Formation energy, effective hole mass and volume per atom in crystals that contain gallium

The table lists formation energy, effective hole mass and volume per atom for 9 crystals that contain gallium. All values were calculated with PBEsol in GPAW.

| crystal | structure | formation energy (eV/atom) | hole mass (mₑ) | volume per atom (Å³) |
|---|---|---|---|---|
| AlGaCu2Te4 | Pc | -0.273 | 0.2 | 26.84 |
| GaAg2BTe4 | I-4 | -0.021 | 0.2 | 26.50 |
| ZnGa2Se4 | I-4 | -0.621 | 0.3 | 23.62 |
| NaLiGa2Te4 | P-42c | -0.527 | 0.4 | 31.34 |
| Ga2HgS4 | Ama2 | -0.540 | 0.4 | 22.61 |
| Ga2Se3 | P6_122 | -0.536 | 0.5 | 24.72 |
| Ga2CdS4 | spinel | -0.644 | 0.7 | 19.96 |
| Al2GaInSe2S4 | Pm | -0.734 | 0.7 | 23.97 |
| LiGaS2 | Pmn2_1 | -0.942 | 1.0 | 20.27 |

Sorting by formation energy brings out an inverse trend. A higher formation energy generally means a smaller effective hole mass. Against the trend, Ga2Se3 has a higher formation energy than ZnGa2Se4, -0.536 eV/atom against -0.621 eV/atom, and an effective hole mass that is larger, 0.5 mₑ against 0.3 mₑ. Mean formation energy: -0.274 eV/atom for the 3 crystals that contain tellurium, -0.669 eV/atom for the others.